**Table of effective electron mass, effective hole mass and minimum direct gap for crystals of space group Fm-3m**

This table lists the effective electron mass, effective hole mass and minimum direct gap of 8 crystals of space group Fm-3m, which I calculated with PBE in CP2K 2026.2. The structures used here had already been relaxed with r2SCAN.

| crystal | electron mass (mₑ) | hole mass (mₑ) | minimum direct gap (eV) |
|---|---|---|---|
| HfTiSn2O6 | 0.243 | 0.37 | 1.8 |
| CsTlCl3 | 0.300 | 0.59 | 1.6 |
| Ba2ZrHfO6 | 0.467 | 1.15 | 3.3 |
| Sr2TiPbO6 | 0.373 | 1.19 | 2.0 |
| Sr2ZrHfO6 | 0.482 | 1.22 | 3.5 |
| Ba2ZrPbO6 | 0.363 | 1.26 | 2.4 |
| Sr2HfPbO6 | 0.331 | 1.27 | 2.7 |
| Sr2ZrPbO6 | 0.372 | 1.32 | 2.8 |

- Of all the crystals here, Sr2ZrHfO6 has the largest effective electron mass (0.482 mₑ) and HfTiSn2O6 the smallest effective electron mass (0.243 mₑ).
- As a rule, the minimum direct gap is larger where the effective electron mass is larger, though not in every case.
- Against this tendency, the minimum direct gap of Sr2TiPbO6 (2.0 eV) is smaller than that of Sr2HfPbO6 (2.7 eV), although Sr2TiPbO6 has a larger effective electron mass (0.373 mₑ against 0.331 mₑ).
- Although Sr2TiPbO6 (0.373 mₑ) and Sr2ZrPbO6 (0.372 mₑ) are close in effective electron mass, their minimum direct gap differs clearly, with 2.0 eV for Sr2TiPbO6 against 2.8 eV for Sr2ZrPbO6.